Table of volume per atom and density, crystals that contain tellurium

We calculated volume per atom and density for 10 crystals that contain tellurium. The runs used PBEsol in VASP. Results are in the table. Note on the mass column: it is taken from the formula and was not calculated.

| crystal | volume per atom (Å³) | density (g/cm³) | mean atomic mass (u) |
|---|---|---|---|
| Na4Ag3AuTe2Se2 (Fmm2) | 22.9 | 6.2 | 85.47 |
| Pb8Te7Se (Fmm2) | 33.2 | 8.2 | 164.36 |
| MgZn2Te3 (P-3m1) | 23.8 | 6.3 | 89.64 |
| Sn3TeSe3S2 (R3) | 26.0 | 5.6 | 87.20 |
| CdSn2Pb3Te4Se2 (Cmmm) | 30.1 | 7.5 | 136.65 |
| Sn6TeSe3S4 (P1) | 26.7 | 5.4 | 86.07 |
| GaAgTe2 (P3m1) | 30.4 | 5.9 | 108.20 |
| Ge2SnTe3 (P-3m1) | 27.4 | 6.5 | 107.80 |
| Nb4AlTe8 (F-43m) | 26.2 | 6.9 | 109.19 |
| ScAgTeS (Pmm2) | 22.2 | 5.8 | 78.12 |

The volume per atom of Pb8Te7Se is the largest in the set (33.2 Å³). The volume per atom of ScAgTeS is the smallest (22.2 Å³). In most cases, a higher mean atomic mass goes with a larger volume per atom. Compare MgZn2Te3 and Sn6TeSe3S4. Mean atomic mass: 89.64 u and 86.07 u. Volume per atom: 23.8 Å³ and 26.7 Å³. So MgZn2Te3 has the higher mean atomic mass but the smaller volume per atom.

The calculations say nothing about whether all these crystals can be made. Some exist only on paper.